Values of formation energy and minimum direct gap for 9 crystals of space group R3c. They were calculated in VASP with PBE.

| crystal | formation energy (eV/atom) | minimum direct gap (eV) |
|---|---|---|
| LaGaSe3 | -1.16 | 2.054 |
| VIrO3 | -1.32 | 0.482 |
| AlBiO3 | -2.08 | 3.028 |
| ZrCdO3 | -2.46 | 2.497 |
| ScInO3 | -2.52 | 2.693 |
| ScGaO3 | -2.64 | 3.604 |
| MgTiO3 | -2.96 | 3.573 |
| ScAlO3 | -3.23 | 4.761 |
| LaScO3 | -3.52 | 4.213 |

The formation energy mostly runs against the minimum direct gap. A larger minimum direct gap tends to mean a lower formation energy. An example that breaks the trend is LaGaSe3, whose minimum direct gap of 2.054 eV is larger than the 0.482 eV of VIrO3, but whose formation energy of -1.16 eV/atom is higher than the -1.32 eV/atom of VIrO3. Minimum direct gap ranges from 0.482 eV for VIrO3 to 4.761 eV for ScAlO3.